Here we have 6 crystals of space group P-6m2 that contain chlorine, and for each one the table lists the band gap, formation energy and density, which we calculated with r2SCAN in the unnamed code.

| crystal | band gap (eV) | formation energy (eV/atom) | density (g/cm³) |
|---|---|---|---|
| Mg2BrCl3 | 3.58 | -1.8631 | 2.433 |
| CsRbNi2Cl6 | 2.31 | -1.5989 | 3.509 |
| Cd2BrCl3 | 1.62 | -1.1324 | 3.703 |
| ScCu2N2Cl | 0.00 | -0.4069 | 5.068 |
| Ti2Pb2P3Cl3 | 0.00 | -0.7364 | 5.583 |
| ScZn2Te3Cl | 0.32 | -0.7073 | 5.815 |

Among these crystals, ScZn2Te3Cl has the highest density, 5.815 g/cm³, while Mg2BrCl3 has the lowest, 2.433 g/cm³. So formation energy and density tend to rise together, and a higher formation energy generally means a higher density. If you compare ScCu2N2Cl with Ti2Pb2P3Cl3, it goes against the trend. ScCu2N2Cl has the higher formation energy (-0.4069 eV/atom against -0.7364 eV/atom), and still its density (5.068 g/cm³) is lower than that of Ti2Pb2P3Cl3 (5.583 g/cm³).